The table lists minimum optical phonon frequency, refractive index and band gap for 7 crystals that contain oxygen. All values were calculated with PBEsol in VASP.

| crystal | structure | min. optical phonon at Γ (cm⁻¹) | long-wavelength refractive index | band gap (eV) |
|---|---|---|---|---|
| LiAlGeO4 | I-4 | 218.8 | 1.690 | 3.98 |
| Mg4ZnO5 | Immm | 135.5 | 1.879 | 3.20 |
| Ba2SrSO6 | Fm-3m | 113.6 | 2.048 | 3.59 |
| AlBiO3 | R3c | 83.7 | 2.498 | 2.79 |
| AgCNO | R3m | 52.8 | 1.875 | 1.70 |
| Hf3TiO8 | P-4m2 | -162.2 | 2.442 | 2.32 |
| Ca2HfTiO6 | P4/mmm | -184.4 | 2.295 | 1.66 |

The largest band gap belongs to LiAlGeO4 (3.98 eV), and the smallest band gap to Ca2HfTiO6 (1.66 eV). Crystals with a larger band gap tend to have a higher minimum optical phonon frequency. Ba2SrSO6 breaks the tendency. With 3.59 eV, its band gap is larger than the 3.20 eV of Mg4ZnO5. Its minimum optical phonon frequency of 113.6 cm⁻¹ is lower than the 135.5 cm⁻¹ of Mg4ZnO5.

A minus sign on a frequency means the frequency is imaginary. The structure is then unstable in this form.